Below are 12 point defects in crystals that contain niobium. Their density of states near the Fermi level, distance to the site's neighbours and change in volume per atom were computed at the r2SCAN level with VASP.

```
crystal	crystal structure	defect	DOS within 0.4 eV of the Fermi level (states/eV per atom)	mean distance to neighbours (Å)	change in volume (%)
Ta7Nb	Im-3m	Sc-doped, cell of 32 atoms	1.26	2.929	0.6
NbN	NiAs type	25% F	0.52	2.539	8.2
TaNbN	P31m	As-doped, cell of 27 atoms	0.41	2.396	4.8
Nb2InC	P6_3/mmc	25% Cd	0.41	3.123	-0.1
Ti5NbN6	P-3m1	16.7% C	0.38	2.145	1.1
TaNb2Al12Mo	Pmmm	8.33% Ge	0.37	2.832	0.0
NbAlRu2	Heusler	Pb-doped, cell of 32 atoms	0.36	2.750	1.7
TaNb2N3	P2_1/m	16.7% F	0.35	2.408	7.6
TaNbN2	P-3m1	5.56% S	0.29	2.381	2.4
NbSi2C3	R3	P-doped, cell of 24 atoms	0.28	2.306	4.1
TaNbVN3	R3	Bi-doped, cell of 24 atoms	0.16	2.394	3.8
Ta2NbN3	P-62c	25% V	0.15	2.127	-2.9
```

The density of states near the Fermi level and the distance to the site's neighbours go roughly hand in hand here. A higher density of states near the Fermi level generally comes with a larger distance to the site's neighbours. As-doped TaNbN and Pb-doped NbAlRu2 run against this tendency. Although As-doped TaNbN has the higher density of states near the Fermi level (0.41 states/eV per atom, compared with 0.36 states/eV per atom for Pb-doped NbAlRu2), its distance to the site's neighbours of 2.396 Å is smaller than the 2.750 Å of Pb-doped NbAlRu2. Likewise, Ti5NbN6 with 16.7% C does not follow the tendency when set beside TaNb2N3 with 16.7% F. Its density of states near the Fermi level of 0.38 states/eV per atom is higher than the 0.35 states/eV per atom of TaNb2N3 with 16.7% F. Its distance to the site's neighbours of 2.145 Å is nevertheless smaller than the 2.408 Å of TaNb2N3 with 16.7% F. The highest density of states near the Fermi level in the table belongs to Sc-doped Ta7Nb, at 1.26 states/eV per atom. The lowest belongs to Ta2NbN3 with 25% V, at 0.15 states/eV per atom.